## Crystals of space group R3c: lattice parameter c, density, formation energy and minimum direct gap

For 6 crystals of space group R3c, the lattice parameter c, density, formation energy and minimum direct gap were calculated with HSE06 using the unnamed plane-wave code. The results are collected in the following table.

<table>
<tr><th>crystal</th><th>c (Å)</th><th>density (g/cm³)</th><th>formation energy (eV/atom)</th><th>minimum direct gap (eV)</th></tr>
<tr><td>MgTiO3</td><td>13.6988</td><td>3.942</td><td>-3.08</td><td>5.4</td></tr>
<tr><td>ScCrO3</td><td>13.6928</td><td>4.591</td><td>-3.03</td><td>4.6</td></tr>
<tr><td>LiNbO3</td><td>13.8445</td><td>4.664</td><td>-2.66</td><td>5.2</td></tr>
<tr><td>CdSnO3</td><td>14.0585</td><td>7.510</td><td>-1.43</td><td>2.5</td></tr>
<tr><td>InBiO3</td><td>14.7603</td><td>8.432</td><td>-1.33</td><td>4.5</td></tr>
<tr><td>CrBiO3</td><td>13.6196</td><td>8.618</td><td>-1.70</td><td>3.8</td></tr>
</table>

In most cases, a crystal with a higher density also has a higher formation energy. CrBiO3 and CdSnO3 run against this tendency. CrBiO3 has the higher density of the two (8.618 g/cm³ against 7.510 g/cm³), yet its formation energy is lower (-1.70 eV/atom against -1.43 eV/atom).